## Calculated density, volume per atom and density of states near the Fermi level for crystals of three elements

Using Quantum ESPRESSO 7.5 with PBEsol, the density, volume per atom and density of states near the Fermi level were calculated for 10 crystals of three elements. The table shows the results. Mean atomic masses come straight from the formula, not from the calculations.

```
crystal            density (g/cm³)  volume per atom (Å³)  DOS within 0.2 eV of the Fermi level (states/eV per atom)  mean atomic mass (u)
LiAl2Cu (Heusler)             3.88                 13.32                                                      0.217                    31
Ti2CrN3 (P-3m1)               5.85                  8.98                                                      0.481                    32
Ti4CN (I-4m2)                 4.75                 12.68                                                      0.523                    36
LiOsO3 (R-3c)                 8.35                  9.75                                                      0.534                    49
NbAlCo2 (Heusler)             7.73                 12.76                                                      0.394                    59
Al4CuIr (P4/mmm)              6.08                 16.54                                                      0.418                    61
LiGa2Rh (Heusler)             7.74                 13.37                                                      0.376                    62
NbTeF2 (P4/mmm)               4.88                 21.99                                                      0.561                    65
ZrW2N3 (P-3m1)               13.18                 10.52                                                      0.435                    83
Ta3AlC (Pm-3m)               12.59                 15.35                                                      1.322                   116
```

On the whole, the density is higher where the mean atomic mass is higher. Compare NbTeF2 with LiOsO3. The mean atomic mass of NbTeF2 is higher (65 u against 49 u), while its density is lower (4.88 g/cm³ against 8.35 g/cm³). Although the atoms of NbTeF2 are heavier, NbTeF2 is less dense than LiOsO3 because they take up more room, 21.99 Å³ per atom against 9.75 Å³. Density is mean atomic mass divided by volume per atom, so the extra volume outweighs the extra mass. Of all the crystals listed, ZrW2N3 has the highest density (13.18 g/cm³) and LiAl2Cu the lowest (3.88 g/cm³).